Defect formation energy and maximum gap near the Fermi level: results for lithium interstitials in crystals that contain germanium

Below are 13 lithium interstitials in crystals that contain germanium with their defect formation energy and maximum gap near the Fermi level. We computed them with PBEsol, using VASP 6.6.1.

<table>
<tr><th>crystal</th><th>crystal structure</th><th>defect</th><th>defect formation energy (eV)</th><th>max. gap near the Fermi level (eV)</th></tr>
<tr><td>Zr2HfGeO8</td><td>Pm</td><td>Li interstitial, cell of 25 atoms</td><td>-0.45</td><td>3.5</td></tr>
<tr><td>SiGeN2O</td><td>P2_1</td><td>Li interstitial, cell of 31 atoms</td><td>0.40</td><td>3.4</td></tr>
<tr><td>Ge2N2O</td><td>Cmc2_1</td><td>Li interstitial, cell of 31 atoms</td><td>-0.58</td><td>2.5</td></tr>
<tr><td>Ge2SiN4</td><td>I-42d</td><td>Li interstitial, cell of 29 atoms</td><td>2.68</td><td>2.3</td></tr>
<tr><td>SiGeSn2O8</td><td>C2</td><td>Li interstitial, cell of 25 atoms</td><td>-2.15</td><td>2.0</td></tr>
<tr><td>Zn2GeO4</td><td>I-42d</td><td>Li interstitial, cell of 29 atoms</td><td>-0.05</td><td>1.8</td></tr>
<tr><td>Ge3N4</td><td>Fd-3m</td><td>Li interstitial, cell of 29 atoms</td><td>2.37</td><td>1.8</td></tr>
<tr><td>HfSi4GeN8</td><td>I-4</td><td>Li interstitial, cell of 29 atoms</td><td>1.94</td><td>1.5</td></tr>
<tr><td>GeSeS</td><td>I2_12_12_1</td><td>Li interstitial, cell of 37 atoms</td><td>-1.04</td><td>1.3</td></tr>
<tr><td>Ge3Sn3N8</td><td>P-6</td><td>Li interstitial, cell of 29 atoms</td><td>-0.50</td><td>0.5</td></tr>
<tr><td>Si5Ge</td><td>C2/m</td><td>Li interstitial, cell of 25 atoms</td><td>0.09</td><td>0.5</td></tr>
<tr><td>SiGe</td><td>zinc blende</td><td>Li interstitial, cell of 55 atoms</td><td>0.12</td><td>0.5</td></tr>
<tr><td>SiGe2</td><td>Imma</td><td>Li interstitial, cell of 31 atoms</td><td>0.10</td><td>0.3</td></tr>
</table>

Knowing the defect formation energy of a crystal here does not tell much about its maximum gap near the Fermi level.

The defects are neutral. Their energies are for atoms exchanged with the pure elements.